Results for films that contain caesium: surface energy and mean nearest-neighbour distance

This table collects the surface energy and mean nearest-neighbour distance of 13 films that contain caesium. Each value was calculated in UPET 0.3.1 with PET-OMAD-S.

```
crystal          crystal structure    film  surface energy (J/m²)  mean nearest-neighbour distance (Å)
CsCSN(100)                    Pnma  12.3 Å                  0.100                                1.775
CsCl(001)                rock salt   6.9 Å                  0.085                                3.363
CsI(110)                 rock salt  10.8 Å                  0.127                                3.691
CsSrBr3(100)                  Pnma  16.8 Å                  0.198                                3.077
Cs2SnI6(111)                 Fm-3m   6.7 Å                  0.042                                3.093
CsScF4(100)                  I-4m2   4.1 Å                  0.082                                2.104
CsRb3(110)                   Fm-3m  16.0 Å                  0.043                                4.844
Cs2InAgF6(110)               Fm-3m  12.7 Å                  0.292                                2.303
CsI3(010)                     Pnma  17.0 Å                  0.050                                3.125
CsKS(110)             half-Heusler   8.2 Å                  0.212                                3.232
CsCd4As3(11-20)               R-3m   9.0 Å                  0.367                                2.765
Cs2GeCS(11-20)               P-6m2   7.1 Å                 -0.262                                2.752
Cs2SnCl6(111)                Fm-3m  11.9 Å                  0.052                                2.704
```

The surface energy ranges from -0.262 J/m² for Cs2GeCS(11-20) to 0.367 J/m² for CsCd4As3(11-20). The values in the table reveal no clear connection between mean nearest-neighbour distance and surface energy. CsCd4As3(11-20) and Cs2GeCS(11-20) differ little in mean nearest-neighbour distance (2.765 Å and 2.752 Å) but markedly in surface energy (0.367 J/m² and -0.262 J/m²).